# Computed mean nearest-neighbour distance and surface energy for films that contain selenium

We calculated the mean nearest-neighbour distance and surface energy of 17 films that contain selenium with PET-OMAD-S, using UPET. The results are given in the table.

```
crystal,crystal structure,film,mean nearest-neighbour distance (Å),surface energy (J/m²)
Zn3Hg2SeS4(010),Imm2,5.9 Å,2.354,0.39
Pb4TeSeS2(11-20),R3m,11.0 Å,2.796,0.46
ZnHgSeS(11-20),P3m1,6.0 Å,2.372,0.21
Cd5TeSe2S2(100),Imm2,8.6 Å,2.543,0.32
ScSe(001),rock salt,10.9 Å,2.655,0.44
HgSe(110),zinc blende,13.0 Å,2.592,0.17
Pb5Se3S2(110),C2/m,8.2 Å,2.754,0.43
Hg5Te3Se2(11-20),R3m,4.5 Å,2.651,0.13
Zn3TeSeS(100),Imm2,4.0 Å,2.336,0.31
PdPtSe4(001),P2_1/c,8.9 Å,2.389,0.60
HgGeSe2(100),Pmn2_1,3.9 Å,2.484,0.24
HfFeSe(110),half-Heusler,6.1 Å,2.413,1.34
Zn5SeS4(010),Cm,5.7 Å,2.280,0.51
PbSe(001),rock salt,15.6 Å,2.939,0.25
YSe(001),rock salt,14.2 Å,2.796,0.49
GaCdSbSe(11-20),R3m,10.8 Å,2.531,0.40
Cd5Se2S3(11-20),R3m,4.3 Å,2.474,0.32
```

We find no clear link between the surface energy and the mean nearest-neighbour distance here. The 5 crystals that contain mercury have a mean surface energy of 0.23 J/m². The others have a mean of 0.49 J/m². HfFeSe(110) has the highest surface energy, at 1.34 J/m², and Hg5Te3Se2(11-20) the lowest, at 0.13 J/m².